Here is what I got for 7 crystals of space group P-31m that contain tin. The table lists their mean nearest-neighbour distance and lattice parameter c, all calculated with PBEsol in Quantum ESPRESSO 7.5.

| crystal | mean nearest-neighbour distance (Å) | c (Å) |
|---|---|---|
| La10Sn6ICl | 3.221 | 6.865 |
| Zr10Sn7 | 2.879 | 5.864 |
| AuPdSn2 | 2.769 | 5.589 |
| CuAuSn2 | 2.683 | 5.239 |
| CdSn2Cl6 | 2.678 | 5.968 |
| NiAuSn2 | 2.647 | 5.239 |
| SnSb2O6 | 2.069 | 5.217 |

As a rough trend, the entries with a larger mean nearest-neighbour distance also have a larger lattice parameter c. It doesn't hold for every pair. For AuPdSn2 I get a mean nearest-neighbour distance of 2.769 Å and a lattice parameter c of 5.589 Å, for CdSn2Cl6 a mean nearest-neighbour distance of 2.678 Å and a lattice parameter c of 5.968 Å, so AuPdSn2 has the larger mean nearest-neighbour distance but its lattice parameter c is smaller. The mean lattice parameter c is 5.356 Å among the 3 crystals that contain gold, against 5.979 Å among those that don't. I get the largest lattice parameter c for La10Sn6ICl, 6.865 Å, and the smallest lattice parameter c for SnSb2O6, 5.217 Å.